The table lists maximum gap near the Fermi level and maximum atomic spin moment for 6 mercury-doped crystals, calculated with mBJ in VASP. Before the calculations, each structure was relaxed with r2SCAN.

```
crystal    crystal structure                      defect  max. gap near the Fermi level (eV)  max. spin moment of an atom (μB)
LuAl3O6                   R3  Hg-doped, cell of 40 atoms                               4.699                              0.17
B6P5N                     Cm  Hg-doped, cell of 48 atoms                               1.456                              0.22
GaF3                    R-3c  Hg-doped, cell of 32 atoms                               6.144                              0.28
CaTaAlO5                C2/c  Hg-doped, cell of 32 atoms                               3.074                              0.40
Li3AlH6                  R-3  Hg-doped, cell of 40 atoms                               3.212                              0.10
Al2GaInN4              P-42m  Hg-doped, cell of 32 atoms                               1.489                              0.16
```

The maximum gap near the Fermi level and the maximum atomic spin moment show no clear relation in this table. The largest maximum gap near the Fermi level is found for Hg-doped GaF3 and the smallest maximum gap near the Fermi level for Hg-doped B6P5N, at 6.144 eV and 1.456 eV.